### Tabulated electron–phonon coupling constant, maximum zone-centre phonon frequency without LO shift, basal-plane Drude plasma energy and basal-plane phonon-limited resistivity at 300 K for crystals of space group I4/mmm

For 9 crystals of space group I4/mmm, the electron–phonon coupling constant, maximum zone-centre phonon frequency without LO shift, basal-plane Drude plasma energy and basal-plane phonon-limited resistivity at 300 K were calculated with r2SCAN in the unnamed code, and the results are collected in the following table.

| crystal | electron–phonon coupling λ | max. phonon at Γ, no LO shift (cm⁻¹) | basal-plane Drude plasma energy (eV) | basal-plane phonon-limited resistivity at 300 K (μΩ cm) |
|---|---|---|---|---|
| Hf2TiC3 | 0.250 | 708.18 | 3.3 | 22 |
| ZrHf2C3 | 0.194 | 623.13 | 3.3 | 16 |
| ZrH2 | 0.212 | 1328.87 | 3.7 | 15 |
| Zr2Ag | 0.337 | 206.50 | 3.7 | 28 |
| HfH2 | 0.226 | 1412.42 | 4.1 | 13 |
| TiIr3 | 0.511 | 238.61 | 5.0 | 23 |
| TiW2 | 0.695 | 265.20 | 6.8 | 12 |
| CuPt2 | 0.387 | 227.64 | 7.3 | 10 |
| WMo2 | 0.360 | 267.40 | 7.9 | 6 |

- At one end of the range lies Zr2Ag, with a basal-plane phonon-limited resistivity at 300 K of 28 μΩ cm, and at the other end lies WMo2, with a basal-plane phonon-limited resistivity at 300 K of 6 μΩ cm.
- As a rule, though not without exceptions, the crystals with the higher basal-plane Drude plasma energies are those with the lower basal-plane phonon-limited resistivities at 300 K.
- Comparison of TiIr3 with ZrH2 shows a departure from this pattern. The basal-plane Drude plasma energy of TiIr3 is higher (5.0 eV compared with 3.7 eV), whereas its basal-plane phonon-limited resistivity at 300 K is higher (23 μΩ cm compared with 15 μΩ cm).